Computed density, density of states near the Fermi level and volume per atom for crystals of space group P4/mmm

The table lists the density, density of states near the Fermi level and volume per atom of 12 crystals of space group P4/mmm, calculated with AM05 in Quantum ESPRESSO.

```
crystal  density (g/cm³)  DOS within 0.2 eV of the Fermi level (states/eV per atom)  volume per atom (Å³)
TiTaN2             10.75                                                       0.44                   9.9
HfTiN2             10.10                                                       0.39                  10.5
ZrSiCN              5.50                                                       0.17                  11.0
ZrMoCN              8.05                                                       0.46                  11.0
ZrNbCN              7.65                                                       0.36                  11.4
NiRuSi2             7.72                                                       0.34                  11.6
TiNiSi2             5.46                                                       0.49                  12.4
NbVMo2              9.18                                                       0.66                  15.2
InAuO              10.55                                                       0.32                  17.2
InHgO               9.68                                                       0.40                  18.9
LiInSe              4.46                                                       0.33                  24.9
Hg2TeSe             9.97                                                       0.54                  25.3
```

No crystal in the table exceeds the density of states near the Fermi level of NbVMo2 (0.66 states/eV per atom), and none falls below that of ZrSiCN (0.17 states/eV per atom). In this table, the density of states near the Fermi level and the density show no clear connection.